## Calculated mean nearest-neighbour distances of crystals of four elements

We calculated the mean nearest-neighbour distances of 15 crystals of four elements with PET-MAD-S 1.6, using UPET 0.3.1. The values are collected below. Mean atomic masses come directly from the formulas, not from the calculations.

| crystal | mean atomic mass (u) | mean nearest-neighbour distance (Å) |
|---|---|---|
| MgPb2TeSe2 (P-3m1) | 121 | 2.99 |
| CsGeI2Br (P4/mmm) | 108 | 3.11 |
| ZnPbSbP (Pmm2) | 106 | 2.53 |
| ZnGaAuSe3 (Cm) | 95 | 2.43 |
| MgGeBiP (R3m) | 84 | 2.59 |
| AlIn3As3P (P3m1) | 78 | 2.53 |
| MgCd3SeS3 (Pm) | 67 | 2.52 |
| Zr2HfTiSi4 (Pmm2) | 65 | 2.65 |
| Mg4TeSe2S (P3m1) | 52 | 2.56 |
| CrMo3CN3 (Pm) | 49 | 2.12 |
| LiAlPI (P6_3mc) | 48 | 2.40 |
| CdMoSnO6 (P312) | 47 | 1.98 |
| AlGaInN3 (I4mm) | 42 | 2.00 |
| MgCuNCl (I-4m2) | 34 | 2.10 |
| NaGeNO (Pca2_1) | 31 | 1.89 |

Crystals with a higher mean atomic mass mostly have a larger mean nearest-neighbour distance as well. The tendency does not hold for ZnGaAuSe3 and Zr2HfTiSi4. With a mean atomic mass of 95 u against 65 u, ZnGaAuSe3 still has a mean nearest-neighbour distance of 2.43 Å, which is smaller than the 2.65 Å of Zr2HfTiSi4. ZnPbSbP and MgGeBiP form a further exception. ZnPbSbP's mean atomic mass is higher, at 106 u against 84 u, and still its mean nearest-neighbour distance is smaller: 2.53 Å against 2.59 Å for MgGeBiP. CsGeI2Br has the largest mean nearest-neighbour distance, at 3.11 Å. NaGeNO has the smallest, at 1.89 Å.